**Computed maximum gap near the Fermi level, defect formation energy and maximum shift of a host atom for point defects in crystals that contain thallium**

Below are 6 point defects in crystals that contain thallium with their maximum gap near the Fermi level, defect formation energy and maximum shift of a host atom, calculated with PBE using the unnamed code.

| crystal | crystal structure | defect | max. gap near the Fermi level (eV) | defect formation energy (eV) | max. shift of a host atom (Å) |
|---|---|---|---|---|---|
| Tl3AsSe3 | R3m | As interstitial, cell of 29 atoms | 0.5 | 1.18 | 1.23 |
| Cs2Tl2Cl3F3 | R3m | Cl vacancy, cell of 29 atoms | 1.6 | 1.54 | 1.17 |
| TlI | I4/mmm | I interstitial, +1% biaxial strain in the (001) plane, cell of 33 atoms | 2.1 | 1.09 | 0.60 |
| RbTl5BrCl5 | Pmmm | Cl vacancy (site 1 of 3), cell of 23 atoms | 2.2 | 3.22 | 0.10 |
| Tl3AsSe2S | Cm | S-on-Se antisite, cell of 28 atoms | 1.0 | 0.00 | 0.09 |
| TlBr | rock salt | H interstitial, cell of 33 atoms | 1.2 | 2.22 | 0.08 |

In this set, the defect formation energy and the maximum shift of a host atom seem to vary independently of each other. The maximum shift of a host atom is largest for the As interstitial in Tl3AsSe3 (1.23 Å) and smallest for the H interstitial in TlBr (0.08 Å). All defects here are neutral, and their energies assume atoms are exchanged with the pure elements.